The table lists the Young's modulus and bulk modulus of 8 crystals of three elements, calculated with PBE in VASP.

```json
[
  {"crystal": "Hf3PtS8", "structure": "R-3m", "Young's modulus (GPa)": 63, "bulk modulus (GPa)": 41},
  {"crystal": "La4BiSb", "structure": "I4mm", "Young's modulus (GPa)": 70, "bulk modulus (GPa)": 49},
  {"crystal": "La3PbC", "structure": "Pm-3m", "Young's modulus (GPa)": 98, "bulk modulus (GPa)": 60},
  {"crystal": "Ca4SO3", "structure": "Pm-3m", "Young's modulus (GPa)": 144, "bulk modulus (GPa)": 83},
  {"crystal": "ZrVSi2", "structure": "Pmmm", "Young's modulus (GPa)": 137, "bulk modulus (GPa)": 132},
  {"crystal": "Al3PN2", "structure": "Cmc2_1", "Young's modulus (GPa)": 203, "bulk modulus (GPa)": 141},
  {"crystal": "HfNiO3", "structure": "R-3", "Young's modulus (GPa)": 177, "bulk modulus (GPa)": 163},
  {"crystal": "Al3Ru4Ge", "structure": "Im-3m", "Young's modulus (GPa)": 275, "bulk modulus (GPa)": 212}
]
```

The highest Young's modulus belongs to Al3Ru4Ge and the lowest Young's modulus to Hf3PtS8. On the whole, the Young's modulus rises with the bulk modulus. ZrVSi2 and Ca4SO3 run against this: ZrVSi2 has the higher bulk modulus (132 GPa against 83 GPa), yet its Young's modulus is lower, 137 GPa against 144 GPa.